## Computed formation energy and effective electron mass across crystals that contain oxygen

Calculated formation energy and effective electron mass are given for 9 crystals that contain oxygen, using PBE as implemented in CP2K 2026.2. No calculation enters the mean atomic mass, which is fixed by the formula.

\begin{tabular}{lrrr}
\hline
crystal & formation energy (eV/atom) & electron mass (mₑ) & mean atomic mass (u) \\
\hline
La2YScO6 (P3m1) & -3.31 & 1.287 & 51 \\
LuScAlBiO6 (R3) & -2.65 & 1.167 & 55 \\
YTaO4 (I4\_1md) & -3.22 & 1.020 & 56 \\
LuYO3 (P-3m1) & -3.49 & 0.984 & 62 \\
LuTaO4 (R-3m) & -3.13 & 0.788 & 70 \\
BaHfAl2O6 (P4/mmm) & -2.84 & 0.531 & 47 \\
SiGeO4 (P2) & -2.08 & 0.525 & 27 \\
Li8Te3O (Pm-3m) & -1.07 & 0.336 & 38 \\
ZnSnO3 (C2/m) & -1.43 & 0.151 & 46 \\
\hline
\end{tabular}

A higher formation energy mostly goes with a smaller effective electron mass, though not in every case. Compared with LuYO3, LuScAlBiO6 has a higher formation energy (-2.65 eV/atom versus -3.49 eV/atom) and yet a larger effective electron mass (1.167 mₑ versus 0.984 mₑ). Among the 3 crystals that contain yttrium, the mean effective electron mass is 1.097 mₑ. For all others it is 0.583 mₑ. Across the set, effective electron mass spans 0.151 mₑ (ZnSnO3) to 1.287 mₑ (La2YScO6).